Calculated distance to the site's neighbours, change in volume per atom and maximum gap near the Fermi level for point defects in crystals that contain cobalt

All values in the table are calculated results: the distance to the site's neighbours, change in volume per atom and maximum gap near the Fermi level of 6 point defects in crystals that contain cobalt, obtained with PBEsol in VASP 6.6.1.

```
crystal   crystal structure                                                             defect  mean distance to neighbours (Å)  change in volume (%)  max. gap near the Fermi level (eV)
Co3O4                 Fd-3m                                         Mg-doped, cell of 28 atoms                             1.95                 0.993                               0.237
ZrCoBi         half-Heusler                                                             25% Fe                             2.67                 0.812                               0.247
VCoNiSi3                R3m                                         Ti-doped, cell of 24 atoms                             2.36                 0.995                               0.285
NaCoF4                 Cmmm                                                            12.5% O                             1.62                −1.219                               0.387
ZrCoSb         half-Heusler                                         Sn-doped, cell of 24 atoms                             2.64                 0.294                               0.977
TiCoSb                  R3m  Ge-doped, −2% biaxial strain in the (111) plane, cell of 24 atoms                             2.45                −0.598                               1.003
```

Looking at the distance to the site's neighbours, the two ends are ZrCoBi with 25% Fe (2.67 Å) and NaCoF4 with 12.5% O (1.62 Å). We looked for a link between the distance to the site's neighbours and the change in volume per atom, but in this table there is no clear one.